Films that contain carbon: surface energy, density of states near the Fermi level and work function

This entry collects surface energy, density of states near the Fermi level and work function for 13 films that contain carbon. None of the values is measured: I calculated all of them in GPAW 26.7.0 with LDA.

```
crystal,crystal structure,film,surface energy (J/m²),DOS within 0.2 eV of the Fermi level (states/eV per atom),work function (eV)
TaGeC2(10-10),P6_3mc,11.3 Å,1.94,0.311,4.99
Si2Ge5C(11-20),P3m1,5.6 Å,0.91,0.304,4.90
SiC(001),rock salt,4.1 Å,1.81,0.500,4.87
Ta2NbC3(10-10),P-3m1,5.4 Å,3.87,0.368,4.53
TaMoC2(11-20),P-6m2,7.3 Å,3.48,0.614,4.45
ZrHfC2(110),P4/mmm,11.5 Å,2.05,0.193,4.39
NbSiC2(10-10),P6_3mc,5.5 Å,1.90,0.471,4.22
Hf3CN2(10-10),P-3m1,8.3 Å,3.31,0.341,4.06
TaNbWC3(110),I4mm,4.4 Å,1.84,0.419,4.00
HfC(110),rock salt,4.9 Å,4.17,0.487,3.95
Ta5VC6(100),C2/m,6.6 Å,1.81,0.436,3.76
YTaC2(11-20),R-3m,9.7 Å,2.78,0.274,3.48
RbC8(10-10),P6/mmm,12.8 Å,3.04,0.533,3.29
```

I find no clear connection between surface energy and work function among these crystals. Of the crystals listed, TaGeC2(10-10) has the largest work function, 4.99 eV, and RbC8(10-10) the smallest, 3.29 eV.